## The density of states near the Fermi level, defect formation energy and outward shift of the neighbours of point defects in crystals that contain titanium

Calculations with PBEsol in VASP 6.6.1 give the density of states near the Fermi level, defect formation energy and outward shift of the neighbours of 9 point defects in crystals that contain titanium, collected in the table.

| crystal | crystal structure | defect | DOS within 0.4 eV of the Fermi level (states/eV per atom) | defect formation energy (eV) | mean outward shift of neighbours (Å) |
|---|---|---|---|---|---|
| ZrTiH2 | Pmmm | H vacancy, cell of 31 atoms | 0.6 | 1.2 | -0.07 |
| Zr2Ti3N5 | C2/m | Ti-on-Zr antisite, cell of 30 atoms | 0.4 | 0.0 | -0.06 |
| TiW | CsCl type | W-on-Ti antisite, cell of 32 atoms | 1.4 | -0.7 | -0.02 |
| Ti2Mo2C3 | R3m | Mo-on-Ti antisite (site 2 of 2), cell of 28 atoms | 0.5 | 0.9 | 0.01 |
| TiMo3CN3 | P3m1 | Mo vacancy (site 3 of 3), cell of 31 atoms | 0.4 | 2.7 | 0.02 |
| HfTi2CN2 | Imm2 | Hf vacancy, cell of 29 atoms | 0.3 | 5.3 | 0.05 |
| Ti3NbAl2C2 | P3m1 | C vacancy (next to 6 Ti), cell of 31 atoms | 0.5 | 3.1 | 0.06 |
| Hf2TiCN2 | P-3m1 | Hf vacancy, cell of 23 atoms | 0.3 | 5.9 | 0.08 |
| ZrHf2TiN4 | P2/m | Ti vacancy, cell of 31 atoms | 0.3 | 2.7 | 0.10 |

Among these crystals, the defect formation energy of the Hf vacancy in Hf2TiCN2 is highest, at 5.9 eV. That of the W-on-Ti antisite in TiW is lowest, at -0.7 eV. In most cases, the defect formation energy is higher where the outward shift of the neighbours is larger. The trend does not hold for the Ti vacancy in ZrHf2TiN4 and the Hf vacancy in HfTi2CN2. Although the outward shift of the neighbours of the Ti vacancy in ZrHf2TiN4 is larger (0.10 Å versus 0.05 Å), its defect formation energy, 2.7 eV, is lower than that of the Hf vacancy in HfTi2CN2, 5.3 eV. The 3 crystals that contain hafnium have a mean defect formation energy of 4.6 eV, the others one of 1.2 eV. Only neutral defects are treated, with energies computed for exchange of atoms with the pure elements.